This section reports surface energy, electron affinity, mean nearest-neighbour distance and band gap of 7 films with (001) faces that contain fluorine, computed with r2SCAN in the unnamed plane-wave code.

\begin{tabular}{lrrrrrr}
\hline
crystal & crystal structure & film & surface energy (J/m²) & electron affinity (eV) & mean nearest-neighbour distance (Å) & band gap (eV) \\
\hline
LiCu2F5(001) & Cmcm & 14.6 Å & 0.39 & 6.908 & 1.8738 & 0.79 \\
SrGeF6(001) & Fm-3m & 12.6 Å & 0.32 & 2.381 & 1.8672 & 6.84 \\
RbF(001) & rock salt & 11.5 Å & 0.19 & 0.361 & 2.7746 & 5.68 \\
NaMgF3(001) & Pnma & 5.4 Å & 0.74 & 1.628 & 1.9894 & 6.54 \\
Li2TiF6(001) & P4\_2/mnm & 4.5 Å & 0.34 & 3.642 & 1.8780 & 5.25 \\
LiAgF4(001) & P2\_1/c & 12.1 Å & 0.23 & 7.992 & 1.8874 & 0.90 \\
Sr2NF(001) & Fd-3m & 7.9 Å & 0.55 & 1.408 & 2.5467 & 1.08 \\
\hline
\end{tabular}

In general, the mean nearest-neighbour distance is smaller where the electron affinity is larger. The relation is a tendency, not a rule. A counterexample is LiAgF4(001) against SrGeF6(001): its electron affinity is larger (7.992 eV against 2.381 eV), but its mean nearest-neighbour distance of 1.8874 Å is larger than the 1.8672 Å of SrGeF6(001). In this table the electron affinity is largest for LiAgF4(001) and smallest for RbF(001), with values of 7.992 eV and 0.361 eV.